# Debye temperature and mean nearest-neighbour distance of crystals of three elements

Listed below are Debye temperature and mean nearest-neighbour distance of 8 crystals of three elements. All values were calculated with MACE-MPA-0 using MACE.

| crystal | structure | elastic Debye temperature (K) | mean nearest-neighbour distance (Å) |
|---|---|---|---|
| Sn4PbSe5 | I4/mmm | 193.16 | 3.0085 |
| LaYCl6 | P-3 | 234.95 | 2.8300 |
| SiGeSn2 | P-4m2 | 238.26 | 2.6141 |
| AlInAs2 | R3m | 262.23 | 2.5194 |
| Pt3IrSi4 | I4mm | 317.08 | 2.4241 |
| VPt2Si3 | Pmc2_1 | 376.69 | 2.4494 |
| ZnSnO3 | R32 | 406.62 | 2.0543 |
| TiNb2N3 | P-6m2 | 679.07 | 2.1953 |

The Debye temperature is highest for TiNb2N3 and lowest for Sn4PbSe5. Debye temperature and mean nearest-neighbour distance tend to move in opposite directions in this table. VPt2Si3 and Pt3IrSi4 go against this tendency. The Debye temperature of VPt2Si3 is 376.69 K and that of Pt3IrSi4 is 317.08 K, but the mean nearest-neighbour distance of VPt2Si3, 2.4494 Å, is larger than that of Pt3IrSi4, 2.4241 Å.